The table lists the minimum direct gap and effective electron mass of 6 crystals of three elements, calculated with PBE+D3 in GPAW. These calculations start from structures relaxed with another method, r2SCAN. The mean atomic mass requires no calculation beyond the formula itself.

| crystal | minimum direct gap (eV) | mean atomic mass (u) | electron mass (mₑ) |
|---|---|---|---|
| LiCuCl2 (R-3m) | 1.75 | 35.3 | 0.375 |
| Cd5PbS6 (Cm) | 1.68 | 80.1 | 0.308 |
| LiAuCl2 (R-3m) | 1.42 | 68.7 | 0.347 |
| LiAgCl2 (R-3m) | 2.89 | 46.4 | 0.383 |
| LiZnSb (P6_3mc) | 0.46 | 64.7 | 0.126 |
| AlPO4 (I-4) | 5.89 | 20.3 | 0.569 |

- Of all entries, AlPO4 has the largest effective electron mass, 0.569 mₑ, and LiZnSb the smallest, 0.126 mₑ.
- Where the effective electron mass is larger, the minimum direct gap is usually larger too.
- Against this tendency, LiAuCl2 combines a larger effective electron mass than Cd5PbS6 (0.347 mₑ against 0.308 mₑ) with a minimum direct gap that is smaller (1.42 eV against 1.68 eV).
- In the series LiCuCl2 0.375 mₑ, LiAgCl2 0.383 mₑ, LiAuCl2 0.347 mₑ, one element moves down its group, but the effective electron mass neither rises nor falls throughout.